## Computed minimum direct gap and ionisation energy of selected films that contain phosphorus

Listed here are the minimum direct gap and ionisation energy of 9 films that contain phosphorus, as obtained from PBE+D4 calculations run in CP2K.

\begin{tabular}{lrrrr}
\hline
crystal & crystal structure & film & minimum direct gap (eV) & ionisation energy (eV) \\
\hline
In5P3N2(110) & – & 10 Å, N at the surface & 0.2 & 4.77 \\
In5Sb2P3(110) & – & 10 Å, Sb at the surface & 0.3 & 4.09 \\
Cd2AsP(010) & – & 8 Å, P at the surface & 0.7 & 4.58 \\
In5As2P3(110) & – & 10 Å, As at the surface & 0.9 & 4.74 \\
InP(110) & – & 10 Å, P at the surface & 1.1 & 5.13 \\
In3SbP2(100) & Imm2 & 8.7 Å & 1.1 & 4.94 \\
BP(11-20) & wurtzite & 14.4 Å & 1.4 & 5.32 \\
P3N5(100) & Imm2 & 5.2 Å & 1.8 & 6.93 \\
GaP(110) & zinc blende & 7.7 Å & 1.9 & 5.31 \\
\hline
\end{tabular}

Of the crystals in the table, GaP(110) has the largest minimum direct gap (1.9 eV) and In5P3N2(110) the smallest (0.2 eV). There is a tendency for the ionisation energy to be higher when the minimum direct gap is larger. The tendency does not hold for Cd2AsP(010) and In5P3N2(110). With 0.7 eV against 0.2 eV, Cd2AsP(010) has the larger minimum direct gap, but with 4.58 eV against 4.77 eV, its ionisation energy is lower. The mean minimum direct gap is 0.7 eV for the 5 crystals that contain indium and 1.4 eV for all others.